The formation energy and band gap given here for 9 crystals of space group Imm2 that contain oxygen are computed values. They come from PBE calculations carried out with GPAW. Unlike the other columns, the mean atomic mass is not computed. It is fixed by the composition.

| crystal | formation energy (eV/atom) | mean atomic mass (u) | band gap (eV) |
|---|---|---|---|
| SiGeO4 | -2.060 | 27.5 | 3.96 |
| Mg3ZnCoO5 | -1.969 | 27.7 | 0.00 |
| Mg2Zn2CoO5 | -1.682 | 31.8 | 0.00 |
| BaCaTi2O6 | -3.056 | 36.9 | 2.49 |
| Ca6SiGeO2 | -1.504 | 37.3 | 0.18 |
| LaLuAl2O6 | -3.201 | 46.4 | 4.45 |
| Zn2CdO3 | -1.261 | 48.5 | 0.16 |
| Hf2SiSnO8 | -2.648 | 52.6 | 2.38 |
| Zn3TeO2 | -0.905 | 59.3 | 0.00 |

The 4 crystals that contain zinc have a mean band gap of 0.04 eV. For the others, the mean is 2.69 eV. In this table, the formation energy mostly falls as the band gap rises. A few crystals may depart from this. Compare Ca6SiGeO2 with Mg3ZnCoO5. The band gap is 0.18 eV for Ca6SiGeO2 and 0.00 eV for Mg3ZnCoO5. The formation energy, however, is -1.504 eV/atom for Ca6SiGeO2 and -1.969 eV/atom for Mg3ZnCoO5, so that of Ca6SiGeO2 is higher.

Measured band gaps are usually larger than those obtained with PBE.